This entry records the volume per atom, density, formation energy and minimum direct gap of 12 crystals of space group P-4m2. The values came from r2SCAN calculations run in GPAW 26.7.0.

```
crystal      volume per atom (Å³)  density (g/cm³)  formation energy (eV/atom)  minimum direct gap (eV)
CsKMgS2                    30.527              2.8                       -1.03                      2.7
Be2SeS                     15.864              3.4                       -1.07                      3.2
TiSi3C4                    11.072              3.4                       -0.23                      1.7
Na2MgZnAs2                 21.380              3.7                       -0.68                      1.1
CsMgAgSe2                  31.357              4.5                       -0.56                      0.9
CdZnS2                     22.207              4.5                       -0.90                      1.9
AlGaIn2Sb4                 31.835              5.3                       -0.24                      0.5
Ga3AgAs2Te2                26.537              5.6                       -0.37                      0.3
Zn3CdO4                    12.755              6.1                       -1.49                      0.6
YTaO4                      11.377              8.1                       -3.33                      3.3
LuNbO4                     11.181              8.2                       -3.23                      2.4
LuTaO4                     11.164             10.4                       -3.32                      3.2
```

A higher formation energy tended to go with a smaller minimum direct gap in this table. One case ran the other way: TiSi3C4, with the higher formation energy (-0.23 eV/atom against -1.49 eV/atom for Zn3CdO4), had a minimum direct gap of 1.7 eV, larger than the 0.6 eV of Zn3CdO4. Be2SeS and LuNbO4 also went against the trend. Be2SeS had the higher formation energy of the two (-1.07 eV/atom against -3.23 eV/atom), but its minimum direct gap was larger, at 3.2 eV against 2.4 eV for LuNbO4. Of the crystals in the table, TiSi3C4 had the highest formation energy (-0.23 eV/atom) and YTaO4 the lowest formation energy (-3.33 eV/atom).